Films that contain cadmium and their electron affinity and band gap

Here we look at 6 films that contain cadmium. For each one, PBEsol+D3(BJ) calculations in VASP gave the electron affinity and band gap shown in the table. The crystal structures were relaxed beforehand with another method, PBE.

| crystal | crystal structure | film | electron affinity (eV) | band gap (eV) |
|---|---|---|---|---|
| ZnCdTe2(11-20) | R3m | 4.5 Å | 3.41 | 2.1 |
| CdZnS2(11-20) | R3m | 8.0 Å | 4.18 | 1.9 |
| Cd2SeS(11-20) | P3m1 | 8.6 Å | 4.36 | 1.6 |
| CdTe(10-10) | wurtzite | 8.1 Å | 4.07 | 1.3 |
| ZnCdO2(11-20) | P3m1 | 5.2 Å | 4.75 | 1.1 |
| CdSnP2(11-20) | R3m | 8.5 Å | 4.61 | 0.5 |

Among these crystals, CdSnP2(11-20) has the smallest band gap (0.5 eV) and ZnCdTe2(11-20) the largest (2.1 eV). There is a clear tendency in the table. Crystals whose electron affinity is larger usually have a band gap that is smaller.

Not every pair follows this. For CdZnS2(11-20) and CdTe(10-10) the electron affinity is 4.18 eV and 4.07 eV, and the band gap is 1.9 eV and 1.3 eV, so CdZnS2(11-20) has the larger electron affinity but the larger band gap. Averaged over the 3 crystals that contain zinc, the band gap is 1.7 eV. The remaining crystals average 1.1 eV.